Calculated maximum atomic spin moment and formation energy for crystals that contain arsenic

Calculations with PBEsol in VASP gave the maximum atomic spin moment and formation energy for 6 crystals that contain arsenic, which are tabulated below. The column for mean atomic mass followed from the composition alone and did not depend on the calculations.

| crystal | structure | max. spin moment of an atom (μB) | mean atomic mass (u) | formation energy (eV/atom) |
|---|---|---|---|---|
| CrNiAs | Pmm2 | 2.462 | 61.87 | -0.102 |
| Fe2AsI | R3m | 2.208 | 78.38 | 0.167 |
| CrNiAs2 | P-3m1 | 1.854 | 65.13 | -0.220 |
| LiLaVAs2 | Pmmm | 1.839 | 69.33 | -0.697 |
| Na4Mn4As3P | Pmm2 | 1.770 | 47.29 | -0.331 |
| CePdAs | P6_3/mmc | 0.811 | 107.15 | -1.088 |

Of the crystals listed, Fe2AsI had the highest formation energy (0.167 eV/atom) and CePdAs the lowest (-1.088 eV/atom). Crystals with a larger maximum atomic spin moment mostly showed a higher formation energy as well. The tendency did not hold for CrNiAs compared with Fe2AsI: with a larger maximum atomic spin moment (2.462 μB against 2.208 μB), CrNiAs had a lower formation energy, -0.102 eV/atom against 0.167 eV/atom.